Lattice parameter c, maximum atomic spin moment and formation energy for a set of crystals of space group P-31m that contain boron

Here we look at 6 crystals of space group P-31m that contain boron. Their lattice parameter c, maximum atomic spin moment and formation energy were calculated in VASP 6.6.1 with PBE, and the table below shows the results.

```json
[
  {"crystal": "V10Si6B", "c (Å)": 4.86, "max. spin moment of an atom (μB)": 0.00, "formation energy (eV/atom)": -0.627},
  {"crystal": "V10Ge6B", "c (Å)": 4.95, "max. spin moment of an atom (μB)": 0.00, "formation energy (eV/atom)": -0.431},
  {"crystal": "Cr10Si6B", "c (Å)": 4.68, "max. spin moment of an atom (μB)": 0.70, "formation energy (eV/atom)": -0.326},
  {"crystal": "V4Co6Ge6B", "c (Å)": 5.02, "max. spin moment of an atom (μB)": 0.89, "formation energy (eV/atom)": -0.152},
  {"crystal": "Co10Ge6B", "c (Å)": 4.96, "max. spin moment of an atom (μB)": 0.64, "formation energy (eV/atom)": -0.128},
  {"crystal": "Cr10Ge6B", "c (Å)": 4.84, "max. spin moment of an atom (μB)": 1.34, "formation energy (eV/atom)": -0.037}
]
```

There is a general tendency in the table for the formation energy to increase as the maximum atomic spin moment increases. You can see an exception in Cr10Si6B and Co10Ge6B: Cr10Si6B has the larger maximum atomic spin moment of the two, 0.70 μB compared with 0.64 μB, and still its formation energy (-0.326 eV/atom) is lower than that of Co10Ge6B (-0.128 eV/atom). If we split the table into the 3 crystals that contain vanadium and the remaining ones, the mean maximum atomic spin moment is 0.30 μB for the first group and 0.89 μB for the second.